# Point defects in crystals that contain oxygen: computed outward shift of the neighbours, defect formation energy and maximum shift of a host atom

The table below lists outward shift of the neighbours, defect formation energy and maximum shift of a host atom for 11 point defects in crystals that contain oxygen, all calculated with SevenNet-l3i5+D3(BJ) in SevenNet 0.13.0.

| crystal | crystal structure | defect | mean outward shift of neighbours (Å) | defect formation energy (eV) | max. shift of a host atom (Å) |
|---|---|---|---|---|---|
| AlCuO2 | P6_3/mmc | Al-on-Cu antisite, cell of 32 atoms | -0.060 | -1.2 | 0.060 |
| Ag5IO6 | R-3c | I-on-Ag antisite (6-fold site), cell of 24 atoms | -0.002 | 0.1 | 0.429 |
| GeSn3O8 | Pmmm | O vacancy (site 4 of 4), cell of 23 atoms | -0.115 | 4.3 | 0.188 |
| Mg2ZnCdO4 | Pmm2 | O vacancy (site 1 of 4), cell of 31 atoms | -0.015 | 4.7 | 0.313 |
| SiO2 | Cm | O vacancy (site 13 of 14), cell of 35 atoms | -0.314 | 5.5 | 0.339 |
| ZrSiO4 | I4_1/a | Si-on-Zr antisite, cell of 24 atoms | -0.052 | 5.8 | 0.382 |
| Bi2SeO5 | Aem2 | Bi vacancy (site 2 of 3), cell of 31 atoms | 0.103 | 5.9 | 0.659 |
| ZrHf2TiO8 | Pm | O vacancy (next to 1 Ti), cell of 23 atoms | 0.164 | 6.0 | 0.282 |
| CaLi2SiO4 | I-42m | Ca vacancy, cell of 31 atoms | 0.105 | 9.4 | 0.155 |
| LaSc2BiO6 | R3 | Sc vacancy (site 2 of 2), cell of 29 atoms | 0.247 | 10.9 | 0.438 |
| Al2O3 | R-3 | Al vacancy (site 2 of 3), cell of 39 atoms | 0.094 | 12.2 | 0.363 |

Of all the crystals listed, the Sc vacancy in LaSc2BiO6 has the largest outward shift of the neighbours (0.247 Å) and the O vacancy in SiO2 the smallest (-0.314 Å). In most cases a larger outward shift of the neighbours goes along with a higher defect formation energy. The I-on-Ag antisite in Ag5IO6 goes against this: its outward shift of the neighbours is larger than that of the O vacancy in SiO2 (-0.002 Å against -0.314 Å), yet its defect formation energy is lower (0.1 eV against 5.5 eV). We treat the defects as neutral and take the pure elements as the source and sink for exchanged atoms.